## Debye temperature and minimum direct gap for crystals that contain titanium: calculated values

Below, the Debye temperature and minimum direct gap are listed for 8 crystals that contain titanium. These values were obtained from calculations with HSE06 in VASP.

```
crystal           structure  elastic Debye temperature (K)  minimum direct gap (eV)
TiO2                  Fd-3m                          376.8                     4.98
Ba2TiSnO6              P4mm                          532.5                     4.77
Ba2HfTiO6              P4mm                          520.7                     4.11
Ba2ZrTiO6              P4mm                          545.8                     4.02
Ba2ZrTiO6             Fm-3m                          580.5                     3.90
SrTiO3     cubic perovskite                          712.3                     3.70
Ba2TiPbO6             Fm-3m                          480.6                     3.13
TiIrSb         half-Heusler                          337.6                     2.60
```

The Debye temperature is highest for SrTiO3 (712.3 K) and lowest for TiIrSb (337.6 K). In this table, the Debye temperature does not follow the minimum direct gap in any clear way.